Crystals that contain tantalum, with calculated minimum optical phonon frequency and volume per atom

For 10 crystals that contain tantalum, the minimum optical phonon frequency and volume per atom were calculated with PET-OMAD-S in UPET 0.3.1 and collected in the table below.

| crystal | structure | min. optical phonon at Γ (cm⁻¹) | volume per atom (Å³) |
|---|---|---|---|
| ZrTa | P-3m1 | -46.2 | 19.9 |
| Ta3Nb | Cmmm | 48.9 | 17.6 |
| Ta4GeC3 | P-43m | 77.2 | 15.9 |
| Ta4Ge3C | Pm | -141.1 | 15.8 |
| HfTa3Si8 | Amm2 | 79.4 | 14.9 |
| Ta2C | CdI2 type | 117.7 | 13.6 |
| Zr2TaC3 | I4/mmm | 152.6 | 12.0 |
| Li2TaNbO6 | P4/m | -179.3 | 11.3 |
| Hf2Ta5N7 | C2/m | -127.4 | 10.7 |
| TaMo3N4 | C2/m | 117.2 | 10.0 |

The volume per atom and the minimum optical phonon frequency showed no evident connection among these crystals. For Ta4GeC3 the volume per atom came to 15.9 Å³ and for Ta4Ge3C to 15.8 Å³, almost the same, yet the minimum optical phonon frequency was 77.2 cm⁻¹ for Ta4GeC3 and -141.1 cm⁻¹ for Ta4Ge3C. The volume per atom ranged from 10.0 Å³ for TaMo3N4 to 19.9 Å³ for ZrTa. The phonon frequencies in the table were recorded with imaginary values shown as negative ones. Any such value indicated that the structure was unstable in this form.